The table lists maximum atomic spin moments for 10 crystals that contain nickel, calculated with HSE06 in VASP. Before these calculations, all structures had been relaxed with r2SCAN. Mean atomic mass is fixed by the formula and is not a calculated quantity.

```
crystal	structure	max. spin moment of an atom (μB)	mean atomic mass (u)
Ba2NiF6	I4/mmm	1.80	49.7
Sr2NiWO6	Fm-3m	1.73	51.4
La2NiO4	I4/mmm	1.72	57.2
Mg4Zn3NiO8	P3m1	1.70	30.0
Ba6Ni5O15	R32	1.70	52.2
CaNi4O8	R-3m	1.70	31.0
ZrNiO3	R3c	1.69	39.6
Rb2ZnNiCl6	P-3m1	1.65	50.8
Al7Co3Ni2Pt2	P2/m	1.48	62.4
ScNiO3	R-3c	1.13	30.3
```

In this table, maximum atomic spin moment does not follow mean atomic mass in any clear way. The mean atomic mass of Mg4Zn3NiO8 (30.0 u) is close to that of ScNiO3 (30.3 u). Their maximum atomic spin moments differ clearly: 1.70 μB against 1.13 μB. Of the crystals listed, Ba2NiF6 has the largest maximum atomic spin moment and ScNiO3 the smallest. Whether each crystal can be synthesized is not established by these calculations, and some are known only on paper.